We look at the density, mean nearest-neighbour distance, formation energy and maximum zone-centre phonon frequency without LO shift of 7 crystals of space group Amm2. The numbers are calculated, not measured. The method is SevenNet-0+D3(BJ), and the program is SevenNet.

| crystal | density (g/cm³) | mean nearest-neighbour distance (Å) | formation energy (eV/atom) | max. phonon at Γ, no LO shift (cm⁻¹) |
|---|---|---|---|---|
| SrCaZr2O6 | 4.642 | 2.129 | -3.2563 | 789 |
| KLaHf2O6 | 7.561 | 2.193 | -3.4162 | 766 |
| ScPb2BiO6 | 8.503 | 2.153 | -1.6859 | 625 |
| KScHf2O6 | 6.479 | 2.097 | -3.2275 | 802 |
| Ga4SiSnO10 | 5.431 | 1.880 | -1.9927 | 834 |
| KScSn2O6 | 5.141 | 2.101 | -2.0707 | 753 |
| KLaZr2O6 | 5.233 | 2.200 | -3.2467 | 753 |

Crystals with a higher maximum zone-centre phonon frequency without LO shift mostly have a smaller mean nearest-neighbour distance. This is a tendency, not a strict rule. One exception is KLaHf2O6 against KScSn2O6. KLaHf2O6 has the higher maximum zone-centre phonon frequency without LO shift (766 cm⁻¹ against 753 cm⁻¹). Yet its mean nearest-neighbour distance is larger: 2.193 Å against 2.101 Å. Of all crystals in the table, KLaZr2O6 has the largest mean nearest-neighbour distance, at 2.200 Å. The smallest mean nearest-neighbour distance belongs to Ga4SiSnO10, at 1.880 Å. Not every crystal in this list is known to be makeable. Calculations of this kind do not settle that. A few exist only on paper.